**Data for films with (11-20) faces: ionisation energy, minimum direct gap and electron affinity**

Values of ionisation energy, minimum direct gap and electron affinity are given for 7 films with (11-20) faces. They were obtained from PBE+D3(BJ) calculations run in CP2K 2026.2. Before the calculations reported here, each structure was relaxed using r2SCAN.

| crystal | crystal structure | film | ionisation energy (eV) | minimum direct gap (eV) | electron affinity (eV) |
|---|---|---|---|---|---|
| AlGa4As5(11-20) | R3m | 4.0 Å | 5.169 | 1.89 | 3.5 |
| Mg2Hg2SeS3(11-20) | R3m | 8.4 Å | 6.058 | 1.66 | 4.4 |
| Ga2SbAs(11-20) | P3m1 | 8.4 Å | 4.925 | 1.20 | 3.8 |
| Cd2Hg2Te3Se(11-20) | R3m | 9.3 Å | 5.160 | 1.11 | 4.0 |
| Cd3Hg2Se2S3(11-20) | R3m | 6.4 Å | 5.514 | 1.32 | 4.2 |
| MgSe(11-20) | wurtzite | 8.4 Å | 6.260 | 2.90 | 3.4 |
| AlGa2AsP2(11-20) | P3m1 | 7.9 Å | 5.435 | 1.53 | 4.2 |

The ionisation energy ranges from 4.925 eV for Ga2SbAs(11-20) to 6.260 eV for MgSe(11-20). Crystals with a higher ionisation energy tend to have a larger minimum direct gap.

Counter to this, Cd3Hg2Se2S3(11-20) combines a higher ionisation energy than AlGa4As5(11-20) (5.514 eV against 5.169 eV) with a smaller minimum direct gap (1.32 eV against 1.89 eV). The ionisation energy of AlGa4As5(11-20), 5.169 eV, is close to that of Cd2Hg2Te3Se(11-20), 5.160 eV. Their minimum direct gap differs markedly, 1.89 eV against 1.11 eV.